We calculated the outward shift of the neighbours, maximum shift of a host atom and density of states near the Fermi level of 8 point defects in crystals that contain hafnium with r2SCAN in VASP, and the table summarizes the results.

\begin{tabular}{lrrrrr}
\hline
crystal & crystal structure & defect & mean outward shift of neighbours (Å) & max. shift of a host atom (Å) & DOS within 0.4 eV of the Fermi level (states/eV per atom) \\
\hline
Hf4C3N & Pm-3m & N-on-C antisite, cell of 32 atoms & 0.0 & 0.021 & 0.17 \\
HfN & rock salt & N vacancy, cell of 31 atoms & 0.0 & 0.043 & 0.29 \\
ZrHf3N4 & P4/mmm & N vacancy (next to 5 Hf and 1 Zr), cell of 31 atoms & 0.0 & 0.051 & 0.30 \\
Hf2Ta3C5 & R-3m & Ta vacancy (site 2 of 2), cell of 29 atoms & 0.1 & 0.073 & 0.21 \\
HfTiSi3Ge & Cm & Ti vacancy (site 2 of 2), cell of 23 atoms & -0.1 & 0.106 & 0.28 \\
ZrHf2TiSi8 & C222 & Si vacancy (next to 2 Hf, 9 Si, 1 Ti and 2 Zr), cell of 23 atoms & 0.0 & 0.138 & 0.41 \\
HfBe2 & P6/mmm & Be vacancy, cell of 35 atoms & 0.1 & 0.190 & 0.49 \\
HfMoN2 & P-6m2 & Mo vacancy, cell of 31 atoms & 0.2 & 0.327 & 0.43 \\
\hline
\end{tabular}

Crystals with a higher density of states near the Fermi level mostly have a larger maximum shift of a host atom as well, though this is a tendency and not a strict rule. The trend does not hold for the N vacancy in HfN and the Ta vacancy in Hf2Ta3C5. The density of states near the Fermi level is 0.29 states/eV per atom for the N vacancy in HfN and 0.21 states/eV per atom for the Ta vacancy in Hf2Ta3C5, while the maximum shift of a host atom is 0.043 Å and 0.073 Å respectively, so the maximum shift of a host atom of the N vacancy in HfN is smaller. The density of states near the Fermi level ranges from 0.17 states/eV per atom for the N-on-C antisite in Hf4C3N to 0.49 states/eV per atom for the Be vacancy in HfBe2.